The table below lists the volume per atom and density of 12 crystals that contain gallium, calculated with GFN1-xTB in tblite. Unlike the other columns, the mean atomic mass is taken from the formula rather than from the calculations.

```
crystal        structure  volume per atom (Å³)  mean atomic mass (u)  density (g/cm³)
GaB5As2N4           P3m1                 10.97                 27.47             4.16
Ga4AsN3            P-43m                 15.21                 49.48             5.40
GaAlP2             P-4m2                 21.92                 39.66             3.00
AlGa2InP4           Aem2                 22.83                 50.64             3.68
AlGa2In3As3P3         Cm                 24.10                 69.05             4.76
Ga3In3As2P4           Cm                 24.31                 68.95             4.71
AlGa4SbAs4            Cm                 24.44                 72.73             4.94
Ga7SbAs8              Pm                 24.71                 75.57             5.08
Ga4SbAs2P          P-42m                 24.81                 72.68             4.87
Ga2In5P7             R3m                 25.19                 66.45             4.38
Al3GaBiAs3           R3m                 25.81                 73.05             4.70
Ga2In2SbAs3         P3m1                 26.58                 89.45             5.59
```

The largest volume per atom in the table is found for Ga2In2SbAs3 (26.58 Å³), and the smallest volume per atom for GaB5As2N4 (10.97 Å³). On the whole, volume per atom increases along with mean atomic mass: where the mean atomic mass is higher, the volume per atom is usually larger too. An exception is found for AlGa4SbAs4 and Ga2In5P7: AlGa4SbAs4 has the higher mean atomic mass of the two (72.73 u against 66.45 u), yet its volume per atom is smaller (24.44 Å³ against 25.19 Å³).